# Crystals of three elements compared by volume per atom and degree of spin polarisation near the Fermi level

Take 6 crystals of three elements. Their volume per atom and degree of spin polarisation near the Fermi level, as listed below, were obtained from PBEsol calculations in the unnamed code. The mean atomic mass needs no calculation of this kind. You can read it off the formula.

| crystal | mean atomic mass (u) | volume per atom (Å³) | degree of spin polarisation (%) |
|---|---|---|---|
| BaMnSb2 (I4/mmm) | 108.9 | 28.8 | 7.3 |
| Co3Ag3Sn2 (R-3m) | 92.2 | 15.3 | 64.2 |
| CeRu2Si2 (I4/mmm) | 79.7 | 16.6 | 23.1 |
| Mn4Fe5Pt (P4/mmm) | 69.4 | 11.2 | 23.1 |
| Mn2Fe2Co (Cm) | 56.1 | 10.1 | 10.8 |
| Mn2AlB2 (Cmmm) | 31.7 | 8.8 | 21.2 |

Now compare the mean atomic mass with the volume per atom. Crystals whose mean atomic mass is higher mostly have a larger volume per atom too. This is a tendency, not a strict rule. Compare Co3Ag3Sn2 with CeRu2Si2. The mean atomic mass is 92.2 u for Co3Ag3Sn2 and 79.7 u for CeRu2Si2. The volume per atom is 15.3 Å³ for Co3Ag3Sn2 and 16.6 Å³ for CeRu2Si2. So here the trend breaks, since the volume per atom of Co3Ag3Sn2 is smaller. In the table, BaMnSb2 has the largest volume per atom. That value is 28.8 Å³. At the other end sits Mn2AlB2, with 8.8 Å³.